Crystals that contain arsenic: Young's modulus, maximum zone-centre phonon frequency without LO shift, volume per atom and density

Using UPET 0.3.1 with PET-OMAD-S, we obtained the Young's modulus, maximum zone-centre phonon frequency without LO shift, volume per atom and density of 16 crystals that contain arsenic, listed in the table below.

```json
[
  {"crystal": "AlIn5As3P3 (P3m1)", "Young's modulus (GPa)": 75.9, "max. phonon at Γ, no LO shift (cm⁻¹)": 353.45, "volume per atom (Å³)": 25.897, "density (g/cm³)": 4.9},
  {"crystal": "Zn4SiSn3As8 (C2)", "Young's modulus (GPa)": 75.0, "max. phonon at Γ, no LO shift (cm⁻¹)": 371.40, "volume per atom (Å³)": 24.134, "density (g/cm³)": 5.4},
  {"crystal": "In6SbAs5 (Cm)", "Young's modulus (GPa)": 63.1, "max. phonon at Γ, no LO shift (cm⁻¹)": 220.88, "volume per atom (Å³)": 29.260, "density (g/cm³)": 5.6},
  {"crystal": "Mg3As2 (P-3m1)", "Young's modulus (GPa)": 63.8, "max. phonon at Γ, no LO shift (cm⁻¹)": 283.46, "volume per atom (Å³)": 20.982, "density (g/cm³)": 3.5},
  {"crystal": "Al4SbAs2N (Pmm2)", "Young's modulus (GPa)": 83.2, "max. phonon at Γ, no LO shift (cm⁻¹)": 443.65, "volume per atom (Å³)": 20.070, "density (g/cm³)": 4.1},
  {"crystal": "InPd2As (Pmn2_1)", "Young's modulus (GPa)": 97.8, "max. phonon at Γ, no LO shift (cm⁻¹)": 228.69, "volume per atom (Å³)": 17.408, "density (g/cm³)": 9.6},
  {"crystal": "Nb2AsP (Cm)", "Young's modulus (GPa)": 218.8, "max. phonon at Γ, no LO shift (cm⁻¹)": 389.61, "volume per atom (Å³)": 16.387, "density (g/cm³)": 7.4},
  {"crystal": "Mg2Sn2As3 (R3m)", "Young's modulus (GPa)": 47.7, "max. phonon at Γ, no LO shift (cm⁻¹)": 207.25, "volume per atom (Å³)": 22.856, "density (g/cm³)": 5.3},
  {"crystal": "B3SbAsP (Cm)", "Young's modulus (GPa)": 236.8, "max. phonon at Γ, no LO shift (cm⁻¹)": 757.62, "volume per atom (Å³)": 14.096, "density (g/cm³)": 5.1},
  {"crystal": "Ga2In3Sb3As2 (R3m)", "Young's modulus (GPa)": 56.3, "max. phonon at Γ, no LO shift (cm⁻¹)": 238.40, "volume per atom (Å³)": 29.771, "density (g/cm³)": 5.6},
  {"crystal": "B4AsPN2 (P-42m)", "Young's modulus (GPa)": 385.5, "max. phonon at Γ, no LO shift (cm⁻¹)": 967.51, "volume per atom (Å³)": 9.061, "density (g/cm³)": 4.1},
  {"crystal": "Ga4SbAs2N (Pmm2)", "Young's modulus (GPa)": 91.2, "max. phonon at Γ, no LO shift (cm⁻¹)": 413.62, "volume per atom (Å³)": 20.542, "density (g/cm³)": 5.7},
  {"crystal": "Ga4In3Sb2As5 (R3m)", "Young's modulus (GPa)": 66.9, "max. phonon at Γ, no LO shift (cm⁻¹)": 249.02, "volume per atom (Å³)": 26.758, "density (g/cm³)": 5.5},
  {"crystal": "Al2GaSbAs2 (P3m1)", "Young's modulus (GPa)": 82.8, "max. phonon at Γ, no LO shift (cm⁻¹)": 354.53, "volume per atom (Å³)": 24.868, "density (g/cm³)": 4.4},
  {"crystal": "Al2BAs3 (P3m1)", "Young's modulus (GPa)": 109.9, "max. phonon at Γ, no LO shift (cm⁻¹)": 618.59, "volume per atom (Å³)": 19.807, "density (g/cm³)": 4.0},
  {"crystal": "AlInBAs3 (Imm2)", "Young's modulus (GPa)": 94.0, "max. phonon at Γ, no LO shift (cm⁻¹)": 555.80, "volume per atom (Å³)": 21.093, "density (g/cm³)": 5.0}
]
```

B4AsPN2 reaches the highest Young's modulus in the table (385.5 GPa), while Mg2Sn2As3 has the lowest (47.7 GPa). As the volume per atom grows, the Young's modulus tends to fall, though not in every case. Ga4In3Sb2As5 and Mg2Sn2As3 go against this tendency. Ga4In3Sb2As5 has the larger volume per atom (26.758 Å³ against 22.856 Å³), yet its Young's modulus, 66.9 GPa, is higher than that of Mg2Sn2As3, 47.7 GPa. Among the 4 crystals that contain phosphorus, the Young's modulus averages 229.2 GPa. Outside this group the average is 77.6 GPa.